Here we turn to 13 platinum-doped crystals, whose substitution energy and change in volume per atom were calculated with SevenNet-l3i5. All calculations were made in SevenNet 0.13.0, and the table below sets out the results.

```
crystal,crystal structure,defect,substitution energy (eV),change in volume (%)
Co,fcc,"Pt-doped, cell of 27 atoms",-0.24,2.375
AlNi,CsCl type,"Pt-doped, cell of 32 atoms",-0.40,1.677
InAs,zinc blende,"Pt-doped, cell of 32 atoms",0.68,-2.125
AuSb2,Pa-3,"Pt-doped, cell of 24 atoms",-1.26,-1.492
Al5Ni2,P6_3/mmc,"Pt-doped, cell of 28 atoms",-0.83,3.463
Pd,fcc,"Pt-doped, cell of 27 atoms",-0.14,-0.037
NiAg,R-3m,"Pt-doped, cell of 32 atoms",-0.40,-0.620
VIr3,Cu3Au type,"Pt-doped, cell of 32 atoms",0.02,0.163
CoSi,CsCl type,"Pt-doped, cell of 32 atoms",1.38,2.711
InCuSe2,I-42d,"Pt-doped, cell of 32 atoms",1.04,0.966
Ti,hcp,"Pt-doped, cell of 36 atoms",-2.09,-0.575
Co2NiS4,spinel,"Pt-doped, cell of 28 atoms",0.19,2.235
Fe,bcc,"Pt-doped, cell of 32 atoms",-1.42,3.695
```

The change in volume per atom spans a range from −2.125 % for Pt-doped InAs up to 3.695 % for Pt-doped Fe. One looks in vain here for a clear link between the change in volume per atom and the substitution energy. It is useful to split the table. The 3 crystals that contain cobalt average 2.440 % in change in volume per atom, while the others average 0.511 %. Each defect is taken as neutral, and its energy is given for exchange of atoms with the pure elements.